Results for crystals that contain gallium: minimum optical phonon frequency, maximum zone-centre phonon frequency without LO shift and bulk modulus

We calculated the minimum optical phonon frequency, maximum zone-centre phonon frequency without LO shift and bulk modulus of 8 crystals that contain gallium with PBE in VASP and give the results in the table.

| crystal | min. optical phonon at Γ (cm⁻¹) | max. phonon at Γ, no LO shift (cm⁻¹) | bulk modulus (GPa) |
|---|---|---|---|
| GaInCu2O4 (P-3m1) | 47 | 691.9 | 130 |
| Al4GaAs2P3 (Imm2) | 82 | 425.9 | 75 |
| Ga2In3As2P3 (Imm2) | 43 | 329.2 | 60 |
| Ga2In3As4P (R3m) | 33 | 306.9 | 54 |
| GaInSbAs (Pmm2) | 50 | 213.6 | 46 |
| GaIn3Sb2As2 (P-4m2) | 41 | 206.3 | 44 |
| Ga2InSb3 (Imm2) | 44 | 202.6 | 42 |
| Ga3InSb4 (R3m) | 31 | 203.5 | 42 |

The bulk modulus and the maximum zone-centre phonon frequency without LO shift tend to go together. A higher bulk modulus usually comes with a higher maximum zone-centre phonon frequency without LO shift. The 4 crystals that contain antimony have a mean bulk modulus of 44 GPa, the others one of 80 GPa.

Calculations of this kind do not show whether all of these crystals can be made. Some of them exist only on paper.